Table of net spin moments per atom, calculated with PBEsol in Quantum ESPRESSO, covering 10 crystals of three elements. Mean atomic mass comes straight from the formula, not from the calculations.

\begin{tabular}{lrr}
\hline
crystal & mean atomic mass (u) & net moment per atom (μB) \\
\hline
Cs2CoSe2 (Ibam) & 96.5 & 0.60 \\
CoNiGe (P3m1) & 63.4 & 0.07 \\
VNiPt (P4/nmm) & 101.6 & 0.24 \\
CdCuO2 (Pmc2\_1) & 52.0 & 0.24 \\
Fe3CoPt2 (P3m1) & 102.8 & 1.74 \\
CaLi9Co2 (P6/mmm) & 18.4 & 0.24 \\
Na2FeO3 (Cmc2\_1) & 25.0 & 0.00 \\
MnFe4W (P6\_3mc) & 77.0 & 1.01 \\
TiNiO3 (R3c) & 30.9 & 0.00 \\
FeCoAu (Pmm2) & 103.9 & 1.53 \\
\hline
\end{tabular}

Most crystals with a larger net spin moment per atom have a higher mean atomic mass too, but the trend is not strict. Compare CaLi9Co2 with CoNiGe: CaLi9Co2 has the larger net spin moment per atom (0.24 μB against 0.07 μB) but the lower mean atomic mass (18.4 u against 63.4 u). The same happens with MnFe4W against VNiPt. MnFe4W shows the larger net spin moment per atom, 1.01 μB to 0.24 μB, while its mean atomic mass of 77.0 u is lower than the 101.6 u of VNiPt. For the 4 entries that contain iron, the mean net spin moment per atom comes to 1.07 μB, against 0.23 μB for the others.